Ionisation energy, minimum direct gap and electron affinity for a set of films that contain sulfur

We calculated the ionisation energy, minimum direct gap and electron affinity of 15 films that contain sulfur with HSEsol, using VASP. The results are collected in the table. Before these calculations, all structures were relaxed with r2SCAN.

| crystal | crystal structure | film | ionisation energy (eV) | minimum direct gap (eV) | electron affinity (eV) |
|---|---|---|---|---|---|
| Pb2TeS(11-20) | R-3m | 6.7 Å | 4.672 | 0.5 | 4.5 |
| InCdSbS(11-20) | R3m | 11.0 Å | 5.309 | 1.4 | 3.9 |
| InCuSeS(010) | Cc | 11.9 Å | 5.774 | 1.5 | 4.3 |
| Cu2GeS3(010) | Cc | 16.7 Å | 5.838 | 1.5 | 4.4 |
| Ga2GeS(110) | I-42d | 15.8 Å | 5.328 | 1.6 | 3.8 |
| Pb5Se2S3(010) | Immm | 12.2 Å | 4.925 | 1.7 | 3.2 |
| Cd5TeSe2S2(100) | I-4m2 | 6.5 Å | 5.884 | 2.0 | 3.9 |
| Cd5Te4S(11-20) | R3m | 9.0 Å | 5.980 | 2.1 | 3.9 |
| BaAg2SnS4(010) | I222 | 10.7 Å | 6.084 | 2.2 | 3.9 |
| Zn5TeSeS3(010) | Imm2 | 5.9 Å | 5.724 | 2.4 | 3.4 |
| GaCuS2(110) | I-42d | 7.5 Å | 6.206 | 2.6 | 3.6 |
| YbS(001) | rock salt | 11.3 Å | 5.679 | 2.9 | 2.8 |
| K2S(111) | antifluorite | 12.9 Å | 3.918 | 3.0 | 1.0 |
| MgCdS2(11-20) | R3m | 6.1 Å | 6.767 | 3.4 | 3.4 |
| MgZn4S5(11-20) | R3m | 5.8 Å | 6.843 | 3.8 | 3.0 |

The largest minimum direct gap in the table belongs to MgZn4S5(11-20), at 3.8 eV. The smallest belongs to Pb2TeS(11-20), at 0.5 eV. As a rule, the electron affinity is smaller where the minimum direct gap is larger, though the rule is not strict. One exception is BaAg2SnS4(010). Its minimum direct gap is larger than that of Pb5Se2S3(010) (2.2 eV against 1.7 eV), and still its electron affinity, at 3.9 eV, is larger than that of Pb5Se2S3(010), at 3.2 eV. Likewise, Cd5Te4S(11-20) does not follow the tendency when set beside Ga2GeS(110). Although Cd5Te4S(11-20) has a larger minimum direct gap than Ga2GeS(110) (2.1 eV and 1.6 eV), its electron affinity is larger, at 3.9 eV against 3.8 eV for Ga2GeS(110).